Table of densities of states near the Fermi level for crystals that contain silicon

This table contains calculated densities of states near the Fermi level for 8 crystals that contain silicon. Method: optB88-vdW. Program: VASP. Lattice parameters and atomic positions come from an earlier relaxation with PBEsol. Unlike the other quantities, the mean atomic mass requires no calculation beyond the formula. The calculations say nothing about whether all of these crystals can be prepared. Some are purely hypothetical.

```
crystal,DOS within 0.2 eV of the Fermi level (states/eV per atom),mean atomic mass (u)
PtIrSi2 (P2_1/m),0.1,110.9
Mo2Si (I4/mcm),0.8,73.3
HfTiSi2 (Pmn2_1),0.3,70.6
Co3PtSi4 (R3),0.4,60.5
CoNi3Si2Ge2 (Pm),0.3,54.6
ZrSi2SnC2 (Imm2),0.4,48.4
CdCu2SiO4 (P-3m1),0.4,41.4
NbSiCN (R3m),0.2,36.8
```

Sorting the entries by density of states near the Fermi level does not bring the mean atomic mass into any clear order. PtIrSi2 has the lowest density of states near the Fermi level in the table, at 0.1 states/eV per atom. The highest density of states near the Fermi level, 0.8 states/eV per atom, is found for Mo2Si.